Table: density, volume per atom and maximum atomic spin moment of crystals that contain manganese

The table lists density, volume per atom and maximum atomic spin moment for 10 crystals that contain manganese, calculated with LDA in SIESTA.

```
crystal           density (g/cm³)  volume per atom (Å³)  max. spin moment of an atom (μB)
MnS (P4/nmm)                4.661                 15.50                             1.039
YMn2Al3 (P6/mmm)            4.851                 15.96                             2.103
MnGaSe2Br (P2/m)            5.344                 22.53                             4.199
MnSi (P2_13)                6.321                 10.90                             0.720
BaMnSb2 (I4/mmm)            6.465                 27.98                             3.709
MnHgTeSe (P3m1)             6.921                 27.72                             4.583
Mn2TeSe (P-6m2)             7.032                 18.68                             3.701
ScZrMnCo (P4mm)             7.043                 14.74                             0.780
MnFe (CsCl type)            8.893                 10.34                             1.649
Mn2AlAu (P4/mmm)            9.990                 13.87                             3.089
```

Of all entries, MnHgTeSe has the largest maximum atomic spin moment at 4.583 μB, while MnSi has the smallest at 0.720 μB. In most cases a larger maximum atomic spin moment comes with a larger volume per atom. Not every pair follows this. For MnFe the maximum atomic spin moment is 1.649 μB, for ScZrMnCo it is 0.780 μB, yet the volume per atom of MnFe, at 10.34 Å³, is smaller than the 14.74 Å³ of ScZrMnCo. Likewise, Mn2AlAu has a larger maximum atomic spin moment than MnS (3.089 μB against 1.039 μB) while its volume per atom (13.87 Å³) is smaller than that of MnS (15.50 Å³).